# The distance to the site's neighbours and change in volume per atom of point defects in crystals that contain strontium

Using UPET at the PET-OMat-S level, we have calculated the distance to the site's neighbours and change in volume per atom of 18 point defects in crystals that contain strontium, and the table below sets them side by side.

| crystal | crystal structure | defect | mean distance to neighbours (Å) | change in volume (%) |
|---|---|---|---|---|
| Sr2CuO3 | Immm | 10% Y | 2.42 | -1.4 |
| Ba3SrNb2O9 | P-3m1 | La-doped, cell of 30 atoms | 2.88 | -1.3 |
| Sr3V2O8 | R-3m | Na-doped, cell of 26 atoms | 2.78 | -0.6 |
| Sr2TiReO6 | Fm-3m | Ca-doped, cell of 40 atoms | 2.78 | -0.5 |
| Sr2FeClO3 | P4/nmm | 16.7% N | 1.79 | 0.0 |
| SrAl2InSb | P3m1 | 16.7% Sn | 2.77 | 0.1 |
| SrF2 | Pnma | O-doped, cell of 24 atoms | 2.71 | 0.3 |
| SrSi2 | P4_332 | Ge-doped, cell of 24 atoms | 2.46 | 0.7 |
| Sr2NiWO6 | I4/m | 16.7% N | 1.98 | 0.8 |
| Sr2TiO4 | I4/mmm | W-doped, cell of 63 atoms | 1.99 | 0.9 |
| SrZnPF | P4/nmm | Ge-doped, cell of 32 atoms | 2.55 | 1.1 |
| BaSrTiSnO6 | I-4 | Sb-doped, cell of 40 atoms | 2.01 | 1.2 |
| Sr4As2O | I4/mmm | Sb-doped, cell of 35 atoms | 3.47 | 1.4 |
| SrLi2HfGe2 | P-62m | Bi-doped, cell of 36 atoms | 2.77 | 1.7 |
| SrSnO3 | Imma | 2.78% S | 2.39 | 2.1 |
| Na2Sr2CS | P-6 | Br-doped, cell of 36 atoms | 3.24 | 2.4 |
| SrCu2O3 | Pmmn | 16.7% N | 1.83 | 2.5 |
| SrMg2N2 | P-3m1 | 25% Sb | 2.67 | 12.0 |

Of the crystals in the table, Sb-doped Sr4As2O has the largest distance to the site's neighbours, 3.47 Å, and Sr2FeClO3 with 16.7% N the smallest, 1.79 Å. For these crystals, knowing the change in volume per atom tells us little about the distance to the site's neighbours, since the two are not clearly related here.